## Table of density of states near the Fermi level, volume per atom and formation energy for crystals that contain carbon

For 7 crystals that contain carbon, the table gives the density of states near the Fermi level, volume per atom and formation energy. The values come from calculations with r2SCAN, carried out in the unnamed plane-wave code. The mean atomic mass in the table comes from the chemical formula, not from the calculations.

| crystal | structure | DOS within 0.2 eV of the Fermi level (states/eV per atom) | mean atomic mass (u) | volume per atom (Å³) | formation energy (eV/atom) |
|---|---|---|---|---|---|
| Ta2C | CdI2 type | 0.220 | 125 | 13.8 | -0.731 |
| Pr3GaC | Pm-3m | 3.025 | 101 | 25.5 | -0.441 |
| ZrHf2C3 | P-3m1 | 0.123 | 81 | 12.7 | -1.114 |
| ZrTaCN | R3m | 0.293 | 75 | 11.7 | -1.267 |
| TiMo3C2N2 | P-3m1 | 0.311 | 48 | 10.1 | -0.661 |
| HfTi3CN3 | Amm2 | 0.339 | 47 | 10.2 | -1.729 |
| SiSn2C5 | R3m | 0.055 | 41 | 12.4 | 1.081 |

The volume per atom ranges from 10.1 Å³ for TiMo3C2N2 to 25.5 Å³ for Pr3GaC. Where the volume per atom is larger, the mean atomic mass is usually higher too. SiSn2C5 and TiMo3C2N2 form an exception. The volume per atom of SiSn2C5 (12.4 Å³) is larger than that of TiMo3C2N2 (10.1 Å³). Even so, the mean atomic mass of SiSn2C5 (41 u) is lower than that of TiMo3C2N2 (48 u). The 3 crystals that contain nitrogen have a mean volume per atom of 10.7 Å³. The others average 16.1 Å³.